## Calculated extinction coefficient at 193 nm, refractive index at 589 nm, onset of strong absorption and density for crystals that contain sulfur

Here is a table of 8 crystals that contain sulfur with their extinction coefficient at 193 nm, refractive index at 589 nm, onset of strong absorption and density, all calculated with HSE06 in VASP.

| crystal | extinction coefficient at 193 nm | refractive index at 589 nm | onset of absorption above 10 per μm (eV) | density (g/cm³) |
|---|---|---|---|---|
| Be4SO3 (Imma) | 0.03 | 1.86 | 7.7 | 2.7 |
| BeS (P4_2/mnm) | 0.12 | 2.23 | 6.5 | 2.3 |
| Mg3ZnSe2S2 (Pm) | 1.30 | 2.16 | 4.7 | 3.2 |
| CaAg2S2 (P-3m1) | 1.50 | 2.59 | 3.7 | 5.1 |
| AlGaTeS2 (Imm2) | 1.83 | 2.48 | 3.6 | 3.7 |
| AlGaTeS2 (Pmm2) | 1.89 | 2.47 | 3.6 | 3.7 |
| Sc2CuAgS4 (P222_1) | 1.28 | 2.52 | 3.3 | 3.6 |
| AlGa2Ag3S6 (P31c) | 1.68 | 2.86 | 3.1 | 5.0 |

- If you compare refractive indices at 589 nm and densities, the crystals with the higher refractive indices at 589 nm mostly also have the higher densities.
- The trend does not hold everywhere. Sc2CuAgS4 has a higher refractive index at 589 nm than AlGaTeS2 (Pmm2) (2.52 vs. 2.47), and still its density (3.6 g/cm³) is lower than that of AlGaTeS2 (Pmm2) (3.7 g/cm³).
- If you take only the 3 crystals that contain silver, their mean density is 4.6 g/cm³. For the others it is 3.1 g/cm³.